We report here the change in volume per atom, maximum gap near the Fermi level and substitution energy of 9 germanium-doped crystals that contain phosphorus, as calculated at the PBEsol level in GPAW 26.7.0.

```
crystal    crystal structure                                                                defect  change in volume (%)  max. gap near the Fermi level (eV)  substitution energy (eV)
AlP                 wurtzite                                            Ge-doped, cell of 36 atoms                  0.85                                1.52                      2.44
Al2AsP                   R3m  Ge-doped, +0.5% biaxial strain in the (0001) plane, cell of 28 atoms                 −0.15                                1.30                      1.72
AlInP2                   R3m                                            Ge-doped, cell of 28 atoms                  0.89                                1.27                      1.92
AlGa3P4                 Amm2                                            Ge-doped, cell of 32 atoms                  0.80                                0.96                      1.58
Al4As3P                 Pmm2   Ge-doped, −2.4% biaxial strain in the (001) plane, cell of 32 atoms                  0.76                                0.78                      2.20
Al2InAsP2               P3m1                                            Ge-doped, cell of 24 atoms                  0.98                                0.69                      1.83
Al4AsP3                  R3m                                            Ge-doped, cell of 32 atoms                  0.21                                0.57                      1.75
Al4Sb3P                 Pmm2     Ge-doped, +2% biaxial strain in the (001) plane, cell of 32 atoms                  0.35                                0.52                      1.37
Al2B3P5                   Cm                                            Ge-doped, cell of 30 atoms                  3.39                                0.51                      0.96
```

The change in volume per atom gives no useful indication of the maximum gap near the Fermi level for the crystals listed here. The largest change in volume per atom in the table is that of Ge-doped Al2B3P5 (3.39 %), and the smallest is that of Ge-doped Al2AsP (−0.15 %).